Using the unnamed code with PBEsol, the effective hole mass and effective electron mass were calculated for 7 crystals that contain caesium. The table shows the results.

```
crystal       structure  hole mass (mₑ)  electron mass (mₑ)
Cs2TeCl6          Fm-3m           2.099                0.62
Cs6RbKI4Br4        C2/m           1.879                0.36
Cs5RbO6            Imm2           1.668                0.58
CsCaBr3        P6_3/mmc           1.559                0.58
CsRb3Pb4Br12         Pm           1.381                0.59
CsMgBr3        P6_3/mmc           1.269                0.30
CsLiMoS4          F-43m           1.183                3.18
```

Sorting by effective electron mass does not bring the effective hole mass into any recognisable order for this set. For the effective electron mass, the extremes are CsLiMoS4 at 3.18 mₑ and CsMgBr3 at 0.30 mₑ. Grouping the crystals helps here: the 4 that contain bromine have a mean effective electron mass of 0.46 mₑ, the rest a mean of 1.46 mₑ.